The table below lists the mean nearest-neighbour distance, surface energy and work function of 9 films with (100) faces, all calculated with r2SCAN+rVV10 in the unnamed plane-wave code.

| crystal | crystal structure | film | mean nearest-neighbour distance (Å) | surface energy (J/m²) | work function (eV) |
|---|---|---|---|---|---|
| TiSi(100) | Cmmm | 10.8 Å | 2.6234 | 1.81 | 3.9 |
| TaWMo(100) | I4mm | 6.4 Å | 2.6151 | 4.14 | 4.4 |
| PbSe2(100) | I4/mcm | 9.6 Å | 2.6098 | 0.53 | 4.7 |
| Hf2TaSi2(100) | P4/mbm | 16.9 Å | 2.5689 | 3.06 | 4.1 |
| NiSn(100) | Pnma | 8.8 Å | 2.5129 | 1.57 | 4.7 |
| ZrNi2Si2(100) | I4/mmm | 11.2 Å | 2.3438 | 2.68 | 4.7 |
| NiSi(100) | Pmmn | 17.7 Å | 2.3068 | 1.88 | 4.9 |
| Ti2BC(100) | P2_1/m | 4.4 Å | 2.0121 | 2.04 | 3.3 |
| IrO2(100) | rutile | 4.5 Å | 1.9291 | 2.53 | 6.1 |

The surface energy ranges from 0.53 J/m² for PbSe2(100) to 4.14 J/m² for TaWMo(100). Within this set, the surface energy of a crystal gives little indication of its work function.